The table below lists the minimum optical phonon frequency and mean nearest-neighbour distance of 13 crystals that contain lanthanum, calculated with PET-MAD-S 1.6 in UPET.

| crystal | structure | min. optical phonon at Γ (cm⁻¹) | mean nearest-neighbour distance (Å) |
|---|---|---|---|
| NaLaMoO5 | P4/nmm | −63 | 2.048 |
| LaCuSO | P4/nmm | 61 | 2.377 |
| LiLaW2Se8 | I-4 | −64 | 2.444 |
| LaRhSi3 | I4mm | 114 | 2.528 |
| LaRh3Si2 | P6/mmm | 63 | 2.575 |
| LaNbSi2 | Pmn2_1 | 97 | 2.640 |
| La2Ga3Ir2Sb3 | Cm | 54 | 2.646 |
| LaGaRu | P4/nmm | 71 | 2.702 |
| LaPt2GeSn | Pmm2 | −39 | 2.723 |
| LaIrPb3 | I4mm | 40 | 2.785 |
| La3Pt3Sb4 | I-43d | 41 | 2.877 |
| LaAlPb | I4_1md | −76 | 2.930 |
| CaLa2Se4 | I-42d | 68 | 2.993 |

Of all entries, LaRhSi3 has the highest minimum optical phonon frequency (114 cm⁻¹), while LaAlPb has the lowest (−76 cm⁻¹). No clear tendency links the minimum optical phonon frequency to the mean nearest-neighbour distance in this table. Averaged over the 3 crystals that contain silicon, the minimum optical phonon frequency is 91 cm⁻¹. For the rest it is 9 cm⁻¹. By convention, the table lists imaginary phonon frequencies as negative numbers. If any appear, the structure in its present form is not stable. Calculations of this kind do not show whether all of these crystals can be made, and some of them exist only on paper.